Lattice parameter c and lattice thermal conductivity at 300 K in crystals of space group I-4m2 that contain nitrogen

I calculated the lattice parameter c and lattice thermal conductivity at 300 K of 10 crystals of space group I-4m2 that contain nitrogen with PBEsol in VASP, and the table below lists the results.

```
crystal    c (Å)  lattice thermal conductivity at 300 K (W/(m K))
In3P2N    16.552                                            23.37
Al3As2N   15.171                                            15.79
Al2InP2N  15.078                                            13.92
Al2GaP2N  14.726                                            25.84
AlIn2N3   14.396                                            70.48
Ga2InN3   14.076                                            83.42
ScAl2N3   13.675                                            90.47
AlGa2N3   13.337                                           113.16
Al2BN3    12.704                                            58.35
AlB2N3    11.914                                           194.42
```

I see the lattice thermal conductivity at 300 K and the lattice parameter c moving in opposite directions in most cases: a crystal with a higher lattice thermal conductivity at 300 K usually has a smaller lattice parameter c. Compare In3P2N with Al2InP2N: the first has the higher lattice thermal conductivity at 300 K (23.37 W/(m K) against 13.92 W/(m K)) and still the larger lattice parameter c (16.552 Å against 15.078 Å). Ga2InN3 and Al2BN3 likewise break the pattern. Of the two, Ga2InN3 has the higher lattice thermal conductivity at 300 K, 83.42 W/(m K) against 58.35 W/(m K) for Al2BN3. Even so, the lattice parameter c I obtained for Ga2InN3, 14.076 Å, is larger than the 12.704 Å of Al2BN3. Averaged over the 3 crystals that contain phosphorus, the lattice thermal conductivity at 300 K is 21.04 W/(m K). For the rest it is 89.44 W/(m K). Of all entries, AlB2N3 comes out with the highest lattice thermal conductivity at 300 K (194.42 W/(m K)), while Al2InP2N has the lowest (13.92 W/(m K)).